**Calculated degree of spin polarisation near the Fermi level and maximum atomic spin moment of crystals of three elements**

I used VASP with rev-vdW-DF2 to calculate the degree of spin polarisation near the Fermi level and maximum atomic spin moment of 16 crystals of three elements. The table collects the results.

```
crystal             degree of spin polarisation (%)  max. spin moment of an atom (μB)
MnPtGe (P4_2/mmc)                                12                             3.740
CrFeBr4 (Cm)                                     41                             3.615
CrCuTe2 (P-4m2)                                 100                             3.006
MnSnS3 (R3m)                                     65                             2.843
ZnFeO2 (P4/mmm)                                  59                             2.676
CrPtSe4 (P2/m)                                   33                             2.675
CrAsSe4 (P2/m)                                   16                             2.289
Mn2PbP2 (P6_3/mmc)                               35                             2.286
Fe3CoTe4 (P-4m2)                                  3                             1.981
Co2NF (R3m)                                       2                             1.874
LiFeH4 (Cmmm)                                    86                             1.797
MoSbF (P-6m2)                                    47                             1.703
HfVTe4 (P2/m)                                    63                             1.439
VPtSe4 (P-3m1)                                   76                             1.378
VSn2S6 (P-3m1)                                   84                             1.148
TiV2S6 (P-31m)                                   15                             0.513
```

The degree of spin polarisation near the Fermi level of CrCuTe2, 100 %, is the highest in the table, and that of Co2NF, 2 %, is the lowest. Sorting the crystals by degree of spin polarisation near the Fermi level does not bring their maximum atomic spin moment into any recognisable order.